# Elastic constant C33 and formation energy of crystals that contain rubidium: calculated values

The elastic constant C33 and formation energy of 19 crystals that contain rubidium have been calculated with PET-MAD-S 1.6, using UPET. The results are collected in the following table.

| crystal | structure | C33 (GPa) | formation energy (eV/atom) |
|---|---|---|---|
| Rb2Mg2SbP | P4mm | 37.0 | −0.746 |
| RbAsTe2 | P4/mbm | 59.6 | −0.338 |
| RbMg2AsS | I-4m2 | 75.2 | −0.993 |
| Rb2AgPdF6 | I4/mmm | 107.4 | −2.152 |
| Rb4VGaF12 | P-3m1 | 26.0 | −3.089 |
| RbSrInP2 | P-4m2 | 31.5 | −0.582 |
| RbAgS | P4/nmm | 42.5 | −0.766 |
| RbTe2Se6 | R-3m | 43.3 | −0.080 |
| Rb2NaBiF6 | P4/mmm | 48.0 | −2.800 |
| Rb2Na2PBr | P4mm | 25.6 | −0.931 |
| Rb4PCl | P-6m2 | 18.0 | −0.874 |
| CsRbH2 | R-3m | 22.3 | −0.235 |
| Rb2CuBiCl6 | P4/mmm | 41.3 | −1.439 |
| RbWN2F | P4/mmm | 213.2 | −0.935 |
| Rb5AgSe3 | P-62m | 16.7 | −1.005 |
| RbNaMg2F6 | P4/mmm | 149.0 | −3.525 |
| RbC8 | P6/mmm | 54.1 | −0.141 |
| Rb2CuBiF6 | P4/mmm | 38.4 | −2.412 |
| Cs2Rb2PBr | R-3m | 9.5 | −0.892 |

The values show no evident connection between the elastic constant C33 and the formation energy. The elastic constant C33 is nearly the same for Rb4VGaF12 (26.0 GPa) and Rb2Na2PBr (25.6 GPa), but the formation energy differs clearly: −3.089 eV/atom against −0.931 eV/atom. The formation energy ranges from −3.525 eV/atom for RbNaMg2F6 to −0.080 eV/atom for RbTe2Se6. For the 6 entries that contain fluorine, the mean formation energy comes to −2.486 eV/atom. The other entries give a mean of −0.694 eV/atom.